**Point defects in crystals that contain carbon and their calculated maximum shift of a host atom, outward shift of the neighbours and defect formation energy**

This entry collects the maximum shift of a host atom, outward shift of the neighbours and defect formation energy of 9 point defects in crystals that contain carbon. The values are results of PBEsol calculations performed with GPAW.

| crystal | crystal structure | defect | max. shift of a host atom (Å) | mean outward shift of neighbours (Å) | defect formation energy (eV) |
|---|---|---|---|---|---|
| MoSi3C4 | P3m1 | C vacancy (site 1 of 4), cell of 31 atoms | 0.18 | -0.13 | 0.716 |
| GeSnC2 | – | C vacancy (next to 2 Ge and 1 Sn), sheet, cell of 31 atoms | 0.38 | -0.10 | 0.295 |
| SrHfB2C2 | P-3m1 | Hf vacancy, cell of 23 atoms | 0.06 | -0.05 | 1.817 |
| TaVC | P3m1 | V-on-Ta antisite, cell of 27 atoms | 0.03 | -0.03 | 0.271 |
| SiC | I-4m2 | C vacancy, +1% biaxial strain in the (001) plane, cell of 31 atoms | 0.08 | -0.01 | 4.045 |
| NbWC2 | P-6m2 | Nb vacancy, cell of 31 atoms | 0.14 | 0.01 | 4.419 |
| ZrTa3C4 | Pm-3m | Ta vacancy, cell of 31 atoms | 0.09 | 0.07 | 5.207 |
| SnGeSiC | P3m1 | Sn-on-Ge antisite, cell of 36 atoms | 0.15 | 0.11 | 0.952 |
| C | diamond | C vacancy, cell of 53 atoms | 0.12 | 0.12 | 6.235 |

The defect formation energy generally increases with the outward shift of the neighbours. Where the outward shift of the neighbours is larger, the defect formation energy is for the most part higher too. The tendency does not hold for the V-on-Ta antisite in TaVC and the C vacancy in MoSi3C4. With an outward shift of the neighbours of -0.03 Å, the V-on-Ta antisite in TaVC lies above the C vacancy in MoSi3C4 at -0.13 Å, yet the defect formation energy of the V-on-Ta antisite in TaVC is lower, with 0.271 eV against 0.716 eV. An additional case of this kind is given by the Sn-on-Ge antisite in SnGeSiC and the C vacancy in SiC, for which the larger outward shift of the neighbours belongs to the Sn-on-Ge antisite in SnGeSiC (0.11 Å, compared with -0.01 Å for the C vacancy in SiC), whereas the defect formation energy of the Sn-on-Ge antisite in SnGeSiC is lower (0.952 eV, compared with 4.045 eV). At the upper end of the range in defect formation energy stands the C vacancy in C, with 6.235 eV. At the lower end stands the V-on-Ta antisite in TaVC, with 0.271 eV.

Defect energies are stated for neutral defects, with atoms exchanged with the pure elements.